# A computational survey of band gap, static permittivity, refractive index and volume per atom in crystals of 5 elements

Using r2SCAN within the unnamed code, we calculated the band gap, static permittivity, refractive index and volume per atom of 6 crystals of 5 elements. The results are collected in the table.

\begin{tabular}{lrrrr}
\hline
crystal & band gap (eV) & static relative permittivity & long-wavelength refractive index & volume per atom (Å³) \\
\hline
Mg3ZnSiSnO8 (R3m) & 3.016 & 10.6 & 1.84 & 10.445 \\
Ca2LiMg2B3N6 (Fmmm) & 2.553 & 16.6 & 2.05 & 11.305 \\
CsBe2BO3F2 (R32) & 6.674 & 4.9 & 1.50 & 13.618 \\
Y2ScCu2AgO6 (C2) & 2.686 & 11.5 & 2.21 & 14.802 \\
MgZnSiGeP4 (I-4) & 1.583 & 11.1 & 3.00 & 20.442 \\
Mg2ZnHgTe3S (Cm) & 1.455 & 11.2 & 2.60 & 29.947 \\
\hline
\end{tabular}

The largest volume per atom in the table, 29.947 Å³, belongs to Mg2ZnHgTe3S, and the smallest, 10.445 Å³, to Mg3ZnSiSnO8. The refractive index generally follows the volume per atom, being higher in crystals whose volume per atom is larger.

One departure from the trend concerns CsBe2BO3F2 and Mg3ZnSiSnO8: the volume per atom of CsBe2BO3F2 is larger (13.618 Å³ versus 10.445 Å³), yet its refractive index (1.50) is lower than that of Mg3ZnSiSnO8 (1.84). Crystals that contain oxygen, 3 in number, show a mean volume per atom of 12.955 Å³, whereas the others show a mean of 20.565 Å³.